Crystals that contain selenium compared by mean nearest-neighbour distance and density of states near the Fermi level

This entry collects the mean nearest-neighbour distance and density of states near the Fermi level of 9 crystals that contain selenium. All values come from LDA calculations run in CP2K.

| crystal | mean nearest-neighbour distance (Å) | DOS within 0.2 eV of the Fermi level (states/eV per atom) |
|---|---|---|
| Sc2GeTe2Se2 (R-3m) | 2.64 | 0.840 |
| Ni2AsPSe6 (Cm) | 2.32 | 0.663 |
| Fe2SeS (P4mm) | 2.16 | 0.615 |
| Ga2GeTe2Se2 (I-4m2) | 2.61 | 0.469 |
| VCuSeS (Pmm2) | 2.27 | 0.444 |
| Ti3Se4S2 (P3m1) | 2.45 | 0.295 |
| Zn2Sn2TeSe3 (P4/mmm) | 2.82 | 0.219 |
| InAgSe2 (P3m1) | 2.56 | 0.187 |
| MgSe2 (P6_3/mmc) | 2.50 | 0.124 |

At 2.82 Å, the mean nearest-neighbour distance of Zn2Sn2TeSe3 is the largest listed, whereas that of Fe2SeS, at 2.16 Å, is the smallest. Within this table there is no discernible connection between the density of states near the Fermi level and the mean nearest-neighbour distance. Calculations of this kind do not show whether all of these crystals can actually be made, and some of them exist only on paper.